Minimum direct gaps of crystals that contain zinc: calculated values

I calculated the minimum direct gaps of 9 crystals that contain zinc with PBE0@PBE, using GPAW, and the values are collected below. The calculations start from structures previously relaxed with PBEsol. The mean atomic mass is taken from the formula and is not an output of the calculations.

| crystal | minimum direct gap (eV) | mean atomic mass (u) |
|---|---|---|
| CaZnO2 (P-4m2) | 4.245 | 34.4 |
| MgZnCdS3 (P3m1) | 3.535 | 49.7 |
| Zn5HgS6 (P3m1) | 2.749 | 60.0 |
| CdZnS2 (P6_3mc) | 3.166 | 60.5 |
| MgZnSe2 (R-3m) | 2.236 | 61.9 |
| ZnCd3S4 (P3m1) | 3.008 | 66.4 |
| MgZn4Hg3S8 (Pm) | 2.478 | 71.5 |
| ZnCdSeS (R3m) | 2.875 | 72.2 |
| ZnCd2Te3 (Cmc2_1) | 2.322 | 112.2 |

The minimum direct gap ranges from 2.236 eV for MgZnSe2 to 4.245 eV for CaZnO2. In general, where the minimum direct gap is larger, the mean atomic mass tends to be lower.

One exception is ZnCdSeS: its minimum direct gap is larger than that of MgZnSe2 (2.875 eV against 2.236 eV), yet its mean atomic mass is higher (72.2 u against 61.9 u). I also see the tendency broken for ZnCd3S4 against Zn5HgS6. With 3.008 eV, ZnCd3S4 has a larger minimum direct gap than Zn5HgS6 (2.749 eV), while its mean atomic mass (66.4 u) is higher than that of Zn5HgS6 (60.0 u). Whether every crystal here can be made is not something these calculations show. Some of them exist only on paper.